# Band gap and net spin moment per atom of crystals that contain bromine

The table lists the band gap and net spin moment per atom of 6 crystals that contain bromine, calculated with PBE in SIESTA 5.4.2. The structures had been relaxed beforehand with PBEsol. Unlike the other columns, the mean atomic mass follows directly from the formula.

| crystal | structure | mean atomic mass (u) | band gap (eV) | net moment per atom (μB) |
|---|---|---|---|---|
| CsVBr3 | P6_3/mmc | 84.7 | 0.51 | 0.600 |
| CsCuBrCl2 | Cmcm | 69.5 | 0.00 | 0.000 |
| Cs4LiFeBr8 | P4/mmm | 88.1 | 0.00 | 0.203 |
| MnSbS2Br | C2/m | 64.1 | 0.48 | 1.000 |
| K3MoBr6 | Fm-3m | 69.3 | 1.42 | 0.300 |
| LiCrPBr | P3m1 | 42.5 | 0.49 | 0.750 |

In this set, the net spin moment per atom is largest for MnSbS2Br (1.000 μB) and smallest for CsCuBrCl2 (0.000 μB). Crystals with a higher mean atomic mass tend to have a smaller net spin moment per atom. CsVBr3 runs against this trend: its mean atomic mass is higher than that of CsCuBrCl2 (84.7 u against 69.5 u), yet its net spin moment per atom, at 0.600 μB, is larger than the 0.000 μB of CsCuBrCl2. Mean net spin moment per atom: 0.268 μB for the 3 crystals that contain caesium, 0.683 μB for the others.